Results for crystals with the rock-salt structure: effective electron mass, effective hole mass, mean nearest-neighbour distance and band gap

Calculated effective electron mass, effective hole mass, mean nearest-neighbour distance and band gap (method r2SCAN+rVV10, code VASP) are tabulated for 6 crystals with the rock-salt structure.

\begin{tabular}{lrrrr}
\hline
crystal & electron mass (mₑ) & hole mass (mₑ) & mean nearest-neighbour distance (Å) & band gap (eV) \\
\hline
MgO & 0.4 & 0.89 & 2.0933 & 5.745 \\
CaS & 0.4 & 0.52 & 2.8399 & 2.761 \\
InF & 0.2 & 0.23 & 2.7190 & 0.961 \\
TlF & 0.3 & 0.47 & 2.7565 & 2.210 \\
MnSe & 0.9 & 0.30 & 2.6983 & 1.427 \\
KH & 0.5 & 1.24 & 2.8074 & 3.828 \\
\hline
\end{tabular}

Of all entries, the effective hole mass is largest for KH, at 1.24 mₑ, and smallest for InF, at 0.23 mₑ. The effective hole mass follows the band gap in most cases: a larger band gap, a larger effective hole mass. MgO has a larger band gap than KH, 5.745 eV against 3.828 eV, but a smaller effective hole mass, 0.89 mₑ against 1.24 mₑ. This runs against the trend.